Listed here are 20 crystals of space group P-43m together with their density, volume per atom and band gap. The calculations used LDA as implemented in VASP. The mean atomic mass is not a calculated result. It follows from the formula. Band gaps calculated with LDA are usually smaller than measured ones.

```json
[
  {"crystal": "Ca4SiIBr3", "mean atomic mass (u)": 61.7, "density (g/cm³)": 2.918, "volume per atom (Å³)": 35.093, "band gap (eV)": 0.380},
  {"crystal": "Ca4GeBr4", "mean atomic mass (u)": 61.4, "density (g/cm³)": 3.096, "volume per atom (Å³)": 32.924, "band gap (eV)": 0.340},
  {"crystal": "Mg4GeBr4", "mean atomic mass (u)": 54.4, "density (g/cm³)": 3.211, "volume per atom (Å³)": 28.127, "band gap (eV)": 0.607},
  {"crystal": "TiAl3N4", "mean atomic mass (u)": 23.1, "density (g/cm³)": 3.586, "volume per atom (Å³)": 10.699, "band gap (eV)": 0.000},
  {"crystal": "B4SbP3", "mean atomic mass (u)": 32.2, "density (g/cm³)": 4.188, "volume per atom (Å³)": 12.782, "band gap (eV)": 0.834},
  {"crystal": "Zn3As2P4", "mean atomic mass (u)": 52.2, "density (g/cm³)": 4.416, "volume per atom (Å³)": 19.634, "band gap (eV)": 0.000},
  {"crystal": "Zn4SiIBr3", "mean atomic mass (u)": 72.9, "density (g/cm³)": 4.450, "volume per atom (Å³)": 27.208, "band gap (eV)": 0.000},
  {"crystal": "Al3SbN4", "mean atomic mass (u)": 32.3, "density (g/cm³)": 4.473, "volume per atom (Å³)": 12.006, "band gap (eV)": 0.000},
  {"crystal": "Mg3Pd3P4", "mean atomic mass (u)": 51.6, "density (g/cm³)": 4.702, "volume per atom (Å³)": 18.227, "band gap (eV)": 0.000},
  {"crystal": "Al3InSb4", "mean atomic mass (u)": 85.4, "density (g/cm³)": 4.739, "volume per atom (Å³)": 29.909, "band gap (eV)": 0.851},
  {"crystal": "GaIn3P4", "mean atomic mass (u)": 67.3, "density (g/cm³)": 4.766, "volume per atom (Å³)": 23.436, "band gap (eV)": 0.800},
  {"crystal": "MgBe3Te4", "mean atomic mass (u)": 70.2, "density (g/cm³)": 4.816, "volume per atom (Å³)": 24.213, "band gap (eV)": 1.923},
  {"crystal": "ZnCd3S4", "mean atomic mass (u)": 66.4, "density (g/cm³)": 4.879, "volume per atom (Å³)": 22.585, "band gap (eV)": 1.172},
  {"crystal": "SiGe4Sn3", "mean atomic mass (u)": 84.3, "density (g/cm³)": 5.413, "volume per atom (Å³)": 25.875, "band gap (eV)": 0.000},
  {"crystal": "ZnCd3Se4", "mean atomic mass (u)": 89.8, "density (g/cm³)": 5.777, "volume per atom (Å³)": 25.815, "band gap (eV)": 0.581},
  {"crystal": "Sn3As4", "mean atomic mass (u)": 93.7, "density (g/cm³)": 5.894, "volume per atom (Å³)": 26.393, "band gap (eV)": 0.417},
  {"crystal": "ZnCd3Te4", "mean atomic mass (u)": 114.1, "density (g/cm³)": 6.013, "volume per atom (Å³)": 31.516, "band gap (eV)": 0.758},
  {"crystal": "SiSn3C4", "mean atomic mass (u)": 54.0, "density (g/cm³)": 6.374, "volume per atom (Å³)": 14.076, "band gap (eV)": 1.698},
  {"crystal": "MgHg3Te4", "mean atomic mass (u)": 142.1, "density (g/cm³)": 7.076, "volume per atom (Å³)": 33.339, "band gap (eV)": 0.000},
  {"crystal": "CdHg3Te4", "mean atomic mass (u)": 153.1, "density (g/cm³)": 7.586, "volume per atom (Å³)": 33.506, "band gap (eV)": 0.000}
]
```

Of all entries, CdHg3Te4 has the highest density (7.586 g/cm³) and Ca4SiIBr3 the lowest (2.918 g/cm³). Crystals with a higher density mostly have a higher mean atomic mass as well. The trend does not hold for SiSn3C4 and Al3InSb4. Although the density of SiSn3C4 is higher (6.374 g/cm³ versus 4.739 g/cm³), its mean atomic mass is lower (54.0 u versus 85.4 u). More space per atom accounts for the difference. With 29.909 Å³ per atom against 14.076 Å³ for SiSn3C4, Al3InSb4 ends up less dense, although its atoms are heavier. The mean density is 3.419 g/cm³ among the 4 crystals that contain bromine and 5.294 g/cm³ among the others.